The table below lists the effective hole mass, minimum direct gap and effective electron mass of 7 crystals that contain oxygen, all of which I calculated with RPBE in SIESTA 5.4.2. Before these calculations, I had relaxed the crystal structures with LDA.

```
crystal	hole mass (mₑ)	minimum direct gap (eV)	electron mass (mₑ)
BaCaTi2O6 (Pm)	1.21	2.267	0.663
BaCaHf2O6 (Pm)	1.70	3.913	0.538
Ca2TaAlO6 (I4/m)	1.91	4.198	1.264
Ge3SnO8 (C2/m)	1.36	1.497	0.237
BaCaZr2O6 (Pm)	1.68	3.499	0.565
ScInO3 (R-3)	1.83	3.814	0.475
MgSiO3 (C2/m)	2.62	5.175	0.450
```

When I compared the minimum direct gap with the effective hole mass, a larger minimum direct gap was most of the time linked to a larger effective hole mass. For BaCaTi2O6 and Ge3SnO8, the relation is reversed. The minimum direct gap of BaCaTi2O6 is larger (2.267 eV against 1.497 eV), but its effective hole mass is smaller (1.21 mₑ against 1.36 mₑ).

I also looked at the series BaCaTi2O6 2.267 eV, BaCaZr2O6 3.499 eV, BaCaHf2O6 3.913 eV. Here a single element is replaced by the next one down its group, and each replacement raises the minimum direct gap. Of all the crystals in the table, MgSiO3 has the largest minimum direct gap (5.175 eV) and Ge3SnO8 the smallest (1.497 eV).